Point defects in crystals that contain nitrogen: calculated maximum atomic spin moment and maximum gap near the Fermi level

The table below gives the maximum atomic spin moment and maximum gap near the Fermi level for 8 point defects in crystals that contain nitrogen. All values were obtained from PBEsol0 calculations carried out in VASP. All calculations were performed on structures that had previously been relaxed with PBEsol.

```
crystal    crystal structure                                      defect  max. spin moment of an atom (μB)  max. gap near the Fermi level (eV)
Ge3Sn3N8                R-3m  Ge vacancy (6-fold site), cell of 27 atoms                             0.450                               0.322
Al2GaN3                 P3m1                  Cd-doped, cell of 24 atoms                             0.250                               2.470
Ga3InN4                 P3m1                  Fe-doped, cell of 32 atoms                             4.015                               2.510
Zr3Si3N8                  R3                                     6.25% S                             0.155                               2.652
Si3N4                   P31c  middle pair of C dopants, cell of 28 atoms                             0.388                               2.679
MgZnSi2N4                 Pc                   C-doped, cell of 32 atoms                             0.350                               2.738
Ge3N4                 P6_3/m            N interstitial, cell of 43 atoms                             0.580                               3.145
Si3Ge3N8                 P-6                                    8.33% Al                             0.334                               3.975
```

The maximum gap near the Fermi level and the maximum atomic spin moment vary largely independently of one another in the present data. Cd-doped Al2GaN3 and Fe-doped Ga3InN4 have nearly the same maximum gap near the Fermi level (2.470 eV and 2.510 eV) but clearly different values of the maximum atomic spin moment (0.250 μB and 4.015 μB).